# Computed distance to the site's neighbours and change in volume per atom for a set of point defects in crystals that contain germanium

The data set covers 9 point defects in crystals that contain germanium. For each of them the distance to the site's neighbours and change in volume per atom were calculated in the unnamed code with PBEsol, and the results are listed in the table.

```
crystal     crystal structure                                                            defect  mean distance to neighbours (Å)  change in volume (%)
Ge3N4                   I-43d                                                           6.25% C                            1.902                   1.0
Ge9Sn                     R3m                                         P-doped, cell of 30 atoms                            2.436                   0.0
Ge                    diamond                                         V-doped, cell of 54 atoms                            2.436                   0.1
Ni2SiGe                P2_1/m                                        Zn-doped, cell of 32 atoms                            2.437                   0.4
Pt4Si3Ge                   Pm                                        Co-doped, cell of 32 atoms                            2.589                  −1.5
PdGe                     Pnma                                                            25% Si                            2.605                  −2.0
Ti2SiGe                  Pmmm                                        In-doped, cell of 32 atoms                            2.850                   1.8
Ge2TeS                     Cm  I-doped, −2% biaxial strain in the (100) plane, cell of 36 atoms                            2.946                   2.9
Ge2BiSbTe5                 Cm                                        Pb-doped, cell of 36 atoms                            3.150                   0.3
```

The distance to the site's neighbours ranges from 1.902 Å for Ge3N4 with 6.25% C up to 3.150 Å for Pb-doped Ge2BiSbTe5. In this table, the change in volume per atom and the distance to the site's neighbours show no clear relation to each other.